# Reading a table of crystals of space group Pmm2 that contain silicon: density, formation energy and mean nearest-neighbour distance

Consider the following 10 crystals of space group Pmm2 that contain silicon. Their density, formation energy and mean nearest-neighbour distance were calculated using the unnamed plane-wave code at the r2SCAN level, and the results are given in the table.

| crystal | density (g/cm³) | formation energy (eV/atom) | mean nearest-neighbour distance (Å) |
|---|---|---|---|
| ZnAg6Si | 9.269 | 0.0943 | 2.7600 |
| HfTi2WSi4 | 7.603 | -0.3082 | 2.6271 |
| Ti2Ta2Si3Ge | 8.312 | -0.3722 | 2.5687 |
| Co2NiRuSi8 | 5.274 | -0.3819 | 2.3097 |
| NiPdSi2 | 7.176 | -0.3854 | 2.3547 |
| Hf2TiVSi4 | 7.454 | -0.3936 | 2.6059 |
| ZrTiNb2Si4 | 5.641 | -0.4467 | 2.6075 |
| ZrTi2VSi4 | 4.727 | -0.4642 | 2.5576 |
| Hf2Ti5NbSi8 | 6.082 | -0.4848 | 2.5958 |
| Si3SnO8 | 5.173 | -2.4777 | 1.7957 |

Looking down the mean nearest-neighbour distance column, the values run from 1.7957 Å for Si3SnO8 up to 2.7600 Å for ZnAg6Si. As a general tendency, where the density is higher, the mean nearest-neighbour distance is larger too. Compare Ti2Ta2Si3Ge with ZrTiNb2Si4. The density of Ti2Ta2Si3Ge is higher (8.312 g/cm³ against 5.641 g/cm³), while its mean nearest-neighbour distance is smaller (2.5687 Å against 2.6075 Å). The density hardly distinguishes Co2NiRuSi8 (5.274 g/cm³) from Si3SnO8 (5.173 g/cm³), yet their mean nearest-neighbour distances differ markedly, at 2.3097 Å and 1.7957 Å. Whether all of these crystals can actually be made is not something these calculations reveal, and some have so far existed only on paper.